**Calculated values: outward shift of the neighbours, maximum atomic spin moment and maximum shift of a host atom of point defects in crystals that contain aluminium**

This table covers 7 point defects in crystals that contain aluminium. For each it gives outward shift of the neighbours, maximum atomic spin moment and maximum shift of a host atom, as calculated with PBEsol using VASP 6.6.1.

| crystal | crystal structure | defect | mean outward shift of neighbours (Å) | max. spin moment of an atom (μB) | max. shift of a host atom (Å) |
|---|---|---|---|---|---|
| AlBN2 | P3m1 | N vacancy (next to 1 B), cell of 35 atoms | 0.2 | 0.241 | 0.162 |
| Al4Sb2AsP | R3m | Al-on-Sb antisite (site 2 of 2), cell of 32 atoms | −0.1 | 0.003 | 0.133 |
| Al5In3N8 | P3m1 | N vacancy (site 2 of 8), cell of 47 atoms | −0.1 | 0.150 | 0.173 |
| AlTlF4 | I4/mcm | F vacancy (2-fold site), cell of 23 atoms | 0.0 | 0.050 | 0.132 |
| Al2CdS4 | I-4 | Al vacancy (site 1 of 2), cell of 34 atoms | −0.5 | 0.123 | 0.793 |
| Al3GaIn2N6 | Cm | In vacancy (site 2 of 2), cell of 35 atoms | 0.1 | 0.451 | 0.125 |
| AlGaIn2O6 | Cm | In vacancy (4-fold site), cell of 29 atoms | −0.1 | 0.606 | 0.337 |

Where the outward shift of the neighbours is larger, the maximum shift of a host atom is mostly smaller. One exception is the N vacancy in AlBN2 against the F vacancy in AlTlF4. The N vacancy in AlBN2 has the larger outward shift of the neighbours (0.2 Å against 0.0 Å), but its maximum shift of a host atom is larger: 0.162 Å against 0.132 Å. Of these crystals, the N vacancy in AlBN2 has the largest outward shift of the neighbours, at 0.2 Å. The Al vacancy in Al2CdS4 has the smallest outward shift of the neighbours, at −0.5 Å.